Outward shift of the neighbours and maximum gap near the Fermi level for a set of point defects in crystals that contain germanium

Calculations with PBEsol, carried out in GPAW, give the outward shift of the neighbours and maximum gap near the Fermi level of the 8 point defects in crystals that contain germanium listed below.

```
crystal       crystal structure                                             defect  mean outward shift of neighbours (Å)  max. gap near the Fermi level (eV)
Ge2Sb4Te5Se3                  –  Te vacancy (site 1 of 5), sheet, cell of 27 atoms                                  -0.1                                 0.3
Si5Ge3                     P3m1  Ge-on-Si antisite (site 3 of 5), cell of 32 atoms                                   0.0                                 0.2
GeS                         R3m                        S vacancy, cell of 31 atoms                                  -0.2                                 0.3
Ge2SiN4                  spinel                Si-on-Ge antisite, cell of 28 atoms                                  -0.1                                 1.6
GeSn3O8                    Immm         Sn vacancy (site 2 of 2), cell of 23 atoms                                   0.1                                 1.0
GeSb2Te3S                     –          Sb-on-S antisite, sheet, cell of 28 atoms                                   0.1                                 0.2
Si5GeSn2                  P-42m                Sn-on-Ge antisite, cell of 32 atoms                                   0.1                                 0.3
BaSrZrGeO6                F-43m                Sr-on-Ba antisite, cell of 40 atoms                                   0.0                                 4.1
```

Within this set, the maximum gap near the Fermi level and the outward shift of the neighbours do not follow each other in any clear way.